We calculated the band gap and mean nearest-neighbour distance of 8 crystals of space group F-43m with LAK, using VASP 6.6.1. The table shows the results.

```
crystal     band gap (eV)  mean nearest-neighbour distance (Å)
LiLaHfTiO6           3.06                                2.134
NaLaHfTiO6           3.05                                2.139
KLaHfTiO6            2.99                                2.152
BaSrFeH6             2.09                                1.904
TaNbW2               0.00                                2.826
Li2GaRh              0.00                                2.611
Li2AuSb              0.00                                2.878
Li2AlAg              0.00                                2.748
```

Each step down the group in the series LiLaHfTiO6 3.06 eV, NaLaHfTiO6 3.05 eV, KLaHfTiO6 2.99 eV leads to a lower band gap. Crystals with a larger band gap mostly have a smaller mean nearest-neighbour distance. NaLaHfTiO6 and BaSrFeH6 break the pattern. The band gap is 3.05 eV for NaLaHfTiO6 and 2.09 eV for BaSrFeH6, yet the mean nearest-neighbour distance of NaLaHfTiO6, 2.139 Å, is larger than the 1.904 Å of BaSrFeH6. For the 3 crystals that contain hafnium, the mean band gap comes to 3.03 eV. The remaining crystals have a mean of 0.42 eV.